Using r2SCAN in VASP 6.6.1, we computed the outward shift of the neighbours and maximum shift of a host atom of 15 carbon vacancies in crystals that contain carbon. The table summarizes what came out.

| crystal | crystal structure | defect | mean outward shift of neighbours (Å) | max. shift of a host atom (Å) |
|---|---|---|---|---|
| Ba2Li2CS | P-6m2 | C vacancy, cell of 23 atoms | 0.6 | 0.586 |
| Sr2Sc2As2C | P-6m2 | C vacancy, cell of 27 atoms | 0.3 | 0.289 |
| TaNbC2 | R-3m | C vacancy, cell of 27 atoms | 0.1 | 0.111 |
| Ta2VC3 | I4/mmm | C vacancy (next to 5 Ta and 1 V), cell of 29 atoms | 0.1 | 0.167 |
| TaC | NiAs type | C vacancy, cell of 35 atoms | 0.1 | 0.072 |
| Si5C3 | P-43m | C vacancy, cell of 31 atoms | 0.1 | 0.398 |
| NbMoC2 | Pmm2 | C vacancy (next to 4 Mo and 2 Nb), cell of 31 atoms | 0.0 | 0.053 |
| TiNbAlC | P-6m2 | C vacancy, cell of 31 atoms | 0.0 | 0.060 |
| Al2CO | P-6m2 | C vacancy, cell of 31 atoms | 0.0 | 0.063 |
| HfTaAlC | P-3m1 | C vacancy (next to 6 Ta), cell of 31 atoms | 0.0 | 0.027 |
| TaSiC2 | R3m | C vacancy (next to 3 Si and 1 Ta), cell of 27 atoms | -0.1 | 0.374 |
| TiSi4C5 | R3m | C vacancy (site 4 of 5), cell of 39 atoms | -0.1 | 0.093 |
| NbSi2C3 | I-4m2 | C vacancy (next to 2 Nb and 2 Si), cell of 29 atoms | -0.1 | 0.244 |
| Ge7C | P3m1 | C vacancy, cell of 31 atoms | -0.2 | 1.332 |
| SiGe2C | P3m1 | C vacancy, cell of 35 atoms | -0.3 | 1.546 |

Of the crystals listed, the C vacancy in SiGe2C has the largest maximum shift of a host atom (1.546 Å) and the C vacancy in HfTaAlC has the smallest maximum shift of a host atom (0.027 Å). Comparing the outward shift of the neighbours column with the maximum shift of a host atom column, we find no clear pattern between the two.